### Computed elastic constant C33, bulk modulus, formation energy and elastic constant C13 for crystals of space group R-3c

For 10 crystals of space group R-3c, we calculated elastic constant C33, bulk modulus, formation energy and elastic constant C13 with MACE-MPA-0+D3(BJ) in MACE. The results are in the table.

```
crystal  C33 (GPa)  bulk modulus (GPa)  formation energy (eV/atom)  C13 (GPa)
LaAlO3      394.92              195.22                       -3.58        100
Lu2O3       225.46              164.60                       -3.92         99
AlInO3      282.57              188.80                       -2.45         90
Y2O3        170.91              137.82                       -3.75         88
ScInO3      159.64              142.32                       -2.65         83
LiBiO3      158.68              113.54                       -1.43         78
ZnCS3        79.36               68.92                       -0.10         48
MgSiO3      156.55              106.96                       -2.76         38
ZnSe3C       57.65               48.37                        0.22         34
Rb3AuO2      71.07               28.69                       -1.10         22
```

In most cases, the crystal with the higher elastic constant C33 also has the higher bulk modulus. Y2O3 is an exception. Its elastic constant C33 is higher than that of ScInO3 (170.91 GPa against 159.64 GPa), but its bulk modulus is lower (137.82 GPa against 142.32 GPa). Of all crystals here, LaAlO3 has the highest bulk modulus (195.22 GPa) and Rb3AuO2 the lowest bulk modulus (28.69 GPa).